### Table of gap between filled and empty levels and outward shift of the neighbours for point defects in crystals that contain silicon

This exercise uses calculated data for 8 point defects in crystals that contain silicon. The table gives gap between filled and empty levels and outward shift of the neighbours, obtained with PBEsol in GPAW.

| crystal | crystal structure | defect | gap between filled and empty levels (eV) | mean outward shift of neighbours (Å) |
|---|---|---|---|---|
| Si3Ge5 | P3m1 | Ge-on-Si antisite (site 2 of 3), cell of 32 atoms | 0.16 | 0.0 |
| Si5Ge7 | Cm | Si vacancy (site 4 of 5), cell of 35 atoms | 0.00 | -0.5 |
| Si13Ge3 | Cm | Si vacancy (site 12 of 13), cell of 31 atoms | 0.00 | -0.2 |
| SiC | wurtzite | Si-on-C antisite, cell of 36 atoms | 1.44 | 0.3 |
| Si3Ge2 | R3m | Ge vacancy (next to 1 Ge and 3 Si), cell of 29 atoms | 0.00 | -0.6 |
| SiGe | Pmma | Si-on-Ge antisite, −1.2% biaxial strain in the (100) plane, cell of 32 atoms | 0.27 | 0.0 |
| SiGe3 | R3m | Ge-on-Si antisite, cell of 28 atoms | 0.31 | 0.0 |
| SiGe15 | Pm | Ge vacancy (site 15 of 15), cell of 31 atoms | 0.00 | -0.4 |

The outward shift of the neighbours and the gap between filled and empty levels go roughly hand in hand here. A larger outward shift of the neighbours generally comes with a larger gap between filled and empty levels.